Poisson's ratio, density, longitudinal speed of sound and maximum zone-centre phonon frequency without LO shift of crystals of two elements

The table lists the Poisson's ratio, density, longitudinal speed of sound and maximum zone-centre phonon frequency without LO shift of 12 crystals of two elements. All values were calculated with PET-OMat-S in UPET.

\begin{tabular}{lrrrrr}
\hline
crystal & structure & Poisson's ratio & density (g/cm³) & longitudinal speed of sound (km/s) & max. phonon at Γ, no LO shift (cm⁻¹) \\
\hline
SiGe3 & P-4m2 & 0.199 & 4.46 & 5.358 & 382.25 \\
Ni2Pd & Immm & 0.338 & 9.99 & 5.258 & 227.95 \\
RuTe2 & Pa-3 & 0.226 & 8.80 & 4.920 & 219.14 \\
Ni3Pd & I4/mmm & 0.325 & 9.77 & 5.416 & 264.08 \\
Al5Co & P2/m & 0.308 & 3.65 & 6.580 & 395.22 \\
LuAl2 & cubic Laves & 0.194 & 6.52 & 5.053 & 411.74 \\
Cr5Co & Cmmm & 0.279 & 7.70 & 6.518 & 308.94 \\
Al2Ni & antifluorite & 0.343 & 4.09 & 6.173 & 298.46 \\
Ru2W & P-3m1 & 0.387 & 14.33 & 5.046 & 206.04 \\
ScAl3 & Cu3Au type & 0.208 & 3.02 & 7.367 & 329.48 \\
NbMo2 & P4/mmm & 0.339 & 9.53 & 5.909 & 251.75 \\
CuSn & NiAs type & 0.316 & 7.80 & 3.634 & 207.64 \\
\hline
\end{tabular}

The density ranges from 3.02 g/cm³ for ScAl3 to 14.33 g/cm³ for Ru2W. Maximum zone-centre phonon frequency without LO shift and density mostly run in opposite directions. A higher maximum zone-centre phonon frequency without LO shift usually comes with a lower density. Ni3Pd and CuSn go against this trend. The maximum zone-centre phonon frequency without LO shift of Ni3Pd is higher (264.08 cm⁻¹ against 207.64 cm⁻¹). Yet its density is higher: 9.77 g/cm³ against 7.80 g/cm³. Ru2W and CuSn have nearly the same maximum zone-centre phonon frequency without LO shift, 206.04 cm⁻¹ and 207.64 cm⁻¹. Their densities differ clearly: 14.33 g/cm³ and 7.80 g/cm³.